Table of formation energy and band gap: crystals that contain scandium

For 17 crystals that contain scandium, the formation energy and band gap below were computed with PBE using CP2K.

| crystal | structure | formation energy (eV/atom) | band gap (eV) |
|---|---|---|---|
| Sc10Si3Ge3 | P-62m | -0.8105 | 0.0 |
| ScHf3 | P6_3/mmc | 0.0003 | 0.0 |
| Sc2Ru2SiGe | Pmn2_1 | -0.7776 | 0.0 |
| ScNbFe4 | P-6m2 | -0.1706 | 0.0 |
| ScTaGePb3 | C2 | 0.1569 | 0.0 |
| LuSc3N | Pm-3m | -0.5856 | 0.0 |
| ScCd2SbO6 | Fm-3m | -1.4716 | 0.0 |
| Sc4AlN5 | C2/m | -1.7916 | 0.2 |
| YSc2AlN4 | Cccm | -1.5223 | 0.4 |
| Sc4InN5 | R-3m | -1.5196 | 0.5 |
| LaSc2S4I | P4/mmm | -1.8411 | 0.6 |
| ScB2N3 | P3m1 | -0.7075 | 1.4 |
| Sc2GaN3 | P3m1 | -1.2363 | 2.0 |
| ScAl2Ga2N5 | R3m | -1.0489 | 2.4 |
| ScNbPb2O6 | Fm-3m | -2.2490 | 2.5 |
| LuScAl2O6 | P2_1/c | -3.0553 | 3.0 |
| ScNbO4 | P2/c | -3.0645 | 3.4 |

Broadly, band gap and formation energy run opposite, so a larger band gap usually means a lower formation energy. The trend fails for ScB2N3 against ScCd2SbO6. With the larger band gap (1.4 eV against 0.0 eV), ScB2N3 has the higher formation energy (-0.7075 eV/atom against -1.4716 eV/atom). The 4 crystals that contain oxygen have a mean formation energy of -2.4601 eV/atom, the others one of -0.9119 eV/atom. ScTaGePb3 has the highest formation energy in the table, 0.1569 eV/atom, and ScNbO4 the lowest, -3.0645 eV/atom. Some of these crystals exist only on paper, and calculations like these do not show which of them can be made.